This memo covers 10 films that contain lead. For each, electron affinity and minimum direct gap were calculated with PBEsol, using the unnamed plane-wave code.

| crystal | crystal structure | film | electron affinity (eV) | minimum direct gap (eV) |
|---|---|---|---|---|
| WPbO4(001) | I4_1/a | 6.0 Å | 3.771 | 3.56 |
| Pb3TeSeS(11-20) | P3m1 | 4.3 Å | 3.311 | 1.58 |
| CaPbH4(100) | Pmn2_1 | 9.0 Å | 2.450 | 1.11 |
| PbSe(110) | rock salt | 8.7 Å | 3.731 | 1.07 |
| Pb2Bi2Te5(010) | Cm | 12.7 Å | 3.976 | 0.90 |
| Pb3SeS2(010) | Immm | 9.0 Å | 3.653 | 0.79 |
| Ge3Pb(11-20) | P3m1 | 4.2 Å | 4.303 | 0.59 |
| Pb2SeS(110) | P4mm | 15.3 Å | 3.821 | 0.57 |
| Pb4TeSe2S(110) | P4mm | 9.2 Å | 3.919 | 0.53 |
| GeSnPb3C3(11-20) | P3m1 | 7.9 Å | 4.406 | 0.37 |

GeSnPb3C3(11-20) has the largest electron affinity in the table, at 4.406 eV. CaPbH4(100) has the smallest, at 2.450 eV. The trend is negative. Crystals whose minimum direct gap is larger usually show a smaller electron affinity. WPbO4(001) and CaPbH4(100) go against this. WPbO4(001) has the larger minimum direct gap (3.56 eV against 1.11 eV), yet its electron affinity is larger: 3.771 eV against 2.450 eV.